Values of surface energy, work function and density of states near the Fermi level in films with (001) faces

What follows is a table of surface energy, work function and density of states near the Fermi level for 15 films with (001) faces, computed with PBE in GPAW.

```
crystal        crystal structure    film  surface energy (J/m²)  work function (eV)  DOS within 0.2 eV of the Fermi level (states/eV per atom)
CuS(001)                    Cmcm  13.7 Å                  0.560                3.74                                                      0.232
Sr2VO4(001)               I4/mmm   6.4 Å                  0.607                1.85                                                      0.409
In2B(001)                   Pnnm   5.7 Å                  0.636                3.89                                                      0.355
Al2Cu(001)                  C2/m   9.0 Å                  0.704                4.12                                                      0.351
Al6Co(001)                  C2/m  19.0 Å                  0.949                4.01                                                      0.482
Ga2Co(001)                P4/mmm   5.7 Å                  1.127                4.30                                                      0.759
Al2Co(001)                  P2/m  12.7 Å                  1.639                4.39                                                      0.592
WO2(001)                  rutile   4.1 Å                  1.728                3.21                                                      0.292
HfC(001)               rock salt   4.7 Å                  1.840                3.09                                                      0.129
CoReP(001)                  Pnma  10.1 Å                  2.228                4.53                                                      0.899
Ni(001)                      fcc   5.3 Å                  2.255                4.90                                                      1.648
Ta3Si5Ge(001)                 C2  13.3 Å                  2.337                4.25                                                      0.631
CoWP(001)                   Pnma   6.7 Å                  2.454                4.29                                                      0.709
WSi2(001)                 I4/mmm  11.7 Å                  2.489                4.50                                                      0.521
Ti3CN2(001)                 Immm  13.6 Å                  2.577                2.94                                                      0.401
```

There is a tendency for a higher density of states near the Fermi level to go with a larger work function. It is a tendency, not a strict rule. An example that does not fit is Sr2VO4(001), whose density of states near the Fermi level of 0.409 states/eV per atom is higher than the 0.232 states/eV per atom of CuS(001), while its work function, at 1.85 eV, is smaller than the 3.74 eV of CuS(001). Of the crystals in the table, Ni(001) has the highest density of states near the Fermi level (1.648 states/eV per atom) and HfC(001) the lowest density of states near the Fermi level (0.129 states/eV per atom).